**Calculated maximum zone-centre phonon frequency without LO shift, volume per atom, density and band gap for crystals of space group P3m1 that contain selenium**

For 11 crystals of space group P3m1 that contain selenium we calculated the maximum zone-centre phonon frequency without LO shift, volume per atom, density and band gap with r2SCAN in VASP 6.6.1, and the results are gathered in the table below.

\begin{tabular}{lrrrr}
\hline
crystal & max. phonon at Γ, no LO shift (cm⁻¹) & volume per atom (Å³) & density (g/cm³) & band gap (eV) \\
\hline
MgCd3TeSe3 & 304.80 & 30.0 & 5.03 & 1.2 \\
Cd3SeS2 & 292.22 & 26.6 & 5.00 & 1.2 \\
Cd4Se3S & 274.73 & 28.0 & 5.32 & 1.1 \\
Cd3SnTeSe3 & 177.50 & 32.2 & 5.29 & 0.9 \\
Cd4Te3Se & 182.83 & 33.6 & 5.62 & 0.8 \\
Cd3HgSe4 & 193.23 & 29.1 & 6.08 & 0.5 \\
HgPbTeSe & 144.33 & 37.2 & 6.85 & 0.2 \\
Hg4TeSe2S & 240.88 & 30.2 & 7.69 & 0.0 \\
Hg4Te3Se & 158.65 & 34.1 & 7.69 & 0.0 \\
Hg4TeSeS2 & 263.53 & 29.3 & 7.60 & 0.0 \\
MgHg2Te2Se & 291.09 & 32.8 & 6.42 & 0.0 \\
\hline
\end{tabular}

For the 6 crystals that contain mercury, the band gap averages 0.1 eV, whereas the other crystals come to 1.0 eV on average. Sorting the table by band gap shows the density mostly falling, so crystals with a larger band gap usually have a lower density. Cd4Se3S and Cd3SnTeSe3 break the pattern: Cd4Se3S has the larger band gap of the two (1.1 eV versus 0.9 eV), and still its density (5.32 g/cm³) is higher than that of Cd3SnTeSe3 (5.29 g/cm³).